The table lists the band gaps of 14 crystals of three elements, which we calculate with LDA in ABINIT. Before these calculations, r2SCAN relaxes all crystal structures. The formula alone gives the mean atomic mass, so this column is not a calculated result.

| crystal | structure | band gap (eV) | mean atomic mass (u) |
|---|---|---|---|
| YInN2 | P3m1 | 1.2 | 58 |
| Al2InP3 | I-4m2 | 1.5 | 44 |
| YAl5N6 | P-3m1 | 0.2 | 26 |
| NbSiC2 | P3m1 | 0.0 | 36 |
| K4HgP2 | R-3m | 0.8 | 60 |
| TiSiO4 | P321 | 3.7 | 23 |
| Ge3SnO8 | P2 | 1.6 | 39 |
| KSnP | P6_3mc | 0.7 | 63 |
| In3BN4 | R-3m | 0.2 | 51 |
| Al4P3N | Amm2 | 0.0 | 27 |
| MgZnO2 | P-4m2 | 2.0 | 30 |
| ZrSeO | P4/nmm | 0.6 | 62 |
| Ca5Se4S | Immm | 1.9 | 55 |
| CaWSe4 | I4_1/a | 0.4 | 90 |

Averaged over the 4 crystals that contain oxygen, the band gap is 2.0 eV, against 0.7 eV for the remaining crystals. Sorting by mean atomic mass leaves the band gap without a clear pattern.